Calculations with PBE in VASP 6.6.1 give the formation energy, volume per atom and lattice parameter c of 6 crystals of space group P3 that contain nitrogen, collected in the table below.

```
crystal	formation energy (eV/atom)	volume per atom (Å³)	c (Å)
BaNa2MgPNO8	-1.91	12.241	7.300
Ta3NbV2N6	-1.11	10.921	5.714
Hf3WMo2N6	-1.05	11.639	5.839
Hf3W2MoN6	-1.03	11.666	5.855
Zr2HfW3N6	-1.01	11.791	5.868
TiWCN	-0.55	10.945	5.711
```

As a rule, volume per atom and lattice parameter c rise together in this table. TiWCN and Ta3NbV2N6 go against this tendency. TiWCN has the larger volume per atom (10.945 Å³ against 10.921 Å³), yet its lattice parameter c is smaller than that of Ta3NbV2N6: 5.711 Å compared with 5.714 Å. BaNa2MgPNO8 tops the list for volume per atom with 12.241 Å³, while Ta3NbV2N6 comes last with 10.921 Å³.